# Films with (110) faces: work function and density of states near the Fermi level

The values of work function and density of states near the Fermi level in the table come from revPBE calculations in GPAW 26.7.0 on 8 films with (110) faces. A relaxation with PBEsol precedes these calculations and fixes the structures.

```
crystal,crystal structure,film,work function (eV),DOS within 0.2 eV of the Fermi level (states/eV per atom)
FeRh(110),–,"10 Å, Fe at the surface",4.656,0.847
ZrTiCo2(110),–,"8 Å, Zr at the surface",3.383,0.759
NiS2(110),Pa-3,5.9 Å,4.961,0.673
TiAlNi2(110),–,"8 Å, Ti at the surface",3.949,0.588
CoSi2(110),fluorite,9.4 Å,4.797,0.563
CuSn4(110),Ccce,5.6 Å,4.139,0.394
TiN(110),rock salt,8.9 Å,2.880,0.386
RuSi(110),CsCl type,10.3 Å,4.814,0.349
```

Across the table, the density of states near the Fermi level gives no clear guide to the work function.